### The volume per atom and lattice parameter c of crystals of space group Cc that contain nitrogen

Calculations with PET-MAD-S 1.6 in UPET 0.3.1 give the volume per atom and lattice parameter c of 9 crystals of space group Cc that contain nitrogen, collected in the table.

| crystal | volume per atom (Å³) | c (Å) |
|---|---|---|
| Si2GeN4 | 10.08 | 5.674 |
| Ge2SiN4 | 10.63 | 5.777 |
| HfSi2N4 | 10.67 | 5.690 |
| Si5GeN8 | 10.71 | 5.677 |
| AlGa2N3 | 11.05 | 5.458 |
| Si3Ge3N8 | 11.37 | 5.770 |
| Al2InN3 | 11.90 | 6.099 |
| Si3Ge2SnN8 | 11.99 | 5.887 |
| HfSi3Ge2N8 | 12.02 | 5.924 |

Crystals with a larger lattice parameter c tend to have a larger volume per atom as well. The trend does not hold for Ge2SiN4 and AlGa2N3. Although the lattice parameter c of Ge2SiN4 is larger (5.777 Å versus 5.458 Å), its volume per atom, 10.63 Å³, is smaller than that of AlGa2N3, 11.05 Å³.